Formation energy and volume per atom for crystals of space group Cmmm

The table lists formation energy and volume per atom for 8 crystals of space group Cmmm, calculated with PBEsol in GPAW. Mean atomic masses come from the formulas, not from the calculations.

\begin{tabular}{lrrr}
\hline
crystal & mean atomic mass (u) & formation energy (eV/atom) & volume per atom (Å³) \\
\hline
Ti2W & 93 & 0.03 & 15.875 \\
VFe & 53 & -0.13 & 11.612 \\
AlIn3Au2 & 128 & -0.28 & 21.790 \\
TlPI4 & 124 & -0.36 & 38.557 \\
Ta2Se5 & 108 & -0.36 & 27.592 \\
Co3RuSi8 & 42 & -0.49 & 13.155 \\
TaAlS4 & 56 & -0.93 & 19.420 \\
WTeO6 & 51 & -1.54 & 14.614 \\
\hline
\end{tabular}

- Crystals with a higher mean atomic mass mostly have a larger volume per atom as well.
- The trend fails for Ti2W against TaAlS4. Mean atomic mass: 93 u and 56 u. Volume per atom: 15.875 Å³ and 19.420 Å³. So Ti2W has the higher mean atomic mass, yet its volume per atom is smaller.
- TlPI4 has the largest volume per atom in the table, 38.557 Å³, and VFe the smallest, 11.612 Å³.